We calculate the maximum atomic spin moment, formation energy and volume per atom of 10 crystals of space group Cmcm with PBE+U, using VASP 6.6.1, and collect the results in the table below. The mean atomic mass needs no calculation, since the formula fixes it.

| crystal | max. spin moment of an atom (μB) | formation energy (eV/atom) | volume per atom (Å³) | mean atomic mass (u) |
|---|---|---|---|---|
| K2EuIn7 | 6.76 | -0.26 | 31.2 | 103.39 |
| La2EuZnNi3 | 6.74 | -0.28 | 21.4 | 95.89 |
| GdMn5P3 | 6.92 | -0.66 | 13.6 | 58.32 |
| MnCrAgO4 | 4.57 | -1.53 | 12.9 | 39.83 |
| Rb3MnNiO4 | 3.78 | -1.54 | 19.0 | 48.23 |
| VCrCdO4 | 3.72 | -1.89 | 13.5 | 39.91 |
| V2FeO5 | 3.72 | -2.25 | 11.8 | 29.72 |
| Ca3CoRe2O9 | 2.70 | -2.41 | 12.4 | 46.37 |
| EuTiSi2O7 | 6.74 | -3.38 | 12.9 | 33.45 |
| KZrNiF7 | 1.86 | -3.40 | 14.7 | 32.20 |

As a rule, where the volume per atom is larger, the mean atomic mass is higher too. One departure is seen for KZrNiF7, whose volume per atom of 14.7 Å³ is larger than the 12.4 Å³ of Ca3CoRe2O9, while its mean atomic mass of 32.20 u is lower than the 46.37 u of Ca3CoRe2O9.

For volume per atom, the values run between 11.8 Å³ for V2FeO5 and 31.2 Å³ for K2EuIn7. For the 3 crystals that contain europium, the mean volume per atom is 21.8 Å³. For all others it is 14.0 Å³.